What follows is a table of 10 crystals of space group Pmma that contain tungsten. For each, the volume per atom, shear modulus, transverse speed of sound and Poisson's ratio come from calculations with PET-OMat-S, carried out in UPET.

| crystal | volume per atom (Å³) | shear modulus (GPa) | transverse speed of sound (km/s) | Poisson's ratio |
|---|---|---|---|---|
| VWN2 | 9.54 | 229.7 | 4.5 | 0.224 |
| ZrWN2 | 11.25 | 157.4 | 3.8 | 0.266 |
| VWO5 | 11.72 | 105.6 | 4.1 | 0.290 |
| RuWO5 | 11.82 | 109.3 | 3.9 | 0.296 |
| TiCo4W | 12.10 | 116.2 | 3.3 | 0.268 |
| NbVW2Si4Ge4 | 14.65 | 126.4 | 3.8 | 0.201 |
| RhW | 14.93 | 133.7 | 2.9 | 0.290 |
| RuW | 15.01 | 76.8 | 2.2 | 0.375 |
| RhIrW2 | 15.06 | 150.6 | 2.9 | 0.282 |
| IrW | 15.19 | 166.2 | 2.8 | 0.275 |

On the whole, the shear modulus and the Poisson's ratio move in opposite directions: where the shear modulus is higher, the Poisson's ratio is usually lower. Compare IrW and NbVW2Si4Ge4: the shear modulus is higher for IrW (166.2 GPa, against 126.4 GPa), while the Poisson's ratio is higher (0.275, against 0.201). If we separate the 3 crystals that contain vanadium from the rest, the mean Poisson's ratio comes to 0.238 for that group and 0.293 for the others.